The table lists the ionisation energy and minimum direct gap of 7 sheets that contain platinum, calculated with HSEsol in VASP 6.6.1. The calculations used structures relaxed beforehand with PBEsol.

| crystal | ionisation energy (eV) | minimum direct gap (eV) |
|---|---|---|
| ZrPtSnSe6 | 6.215 | 1.78 |
| PtSnSe4 | 6.084 | 1.96 |
| Hf4PtSnS12 | 6.921 | 2.18 |
| PtSe2 | 6.253 | 2.22 |
| Pt3SnS8 | 6.882 | 2.60 |
| PtSnS4 | 6.762 | 2.66 |
| PtS2 | 7.013 | 2.83 |

Of all entries, PtS2 gave the highest ionisation energy (7.013 eV) and PtSnSe4 the lowest (6.084 eV). The minimum direct gap mostly rose with the ionisation energy across the table. Against this, Hf4PtSnS12 had a higher ionisation energy than PtSnS4 (6.921 eV and 6.762 eV), while its minimum direct gap was smaller (2.18 eV and 2.66 eV). Averaged over the 4 crystals that contain sulfur, the ionisation energy was 6.894 eV, against 6.184 eV for the rest.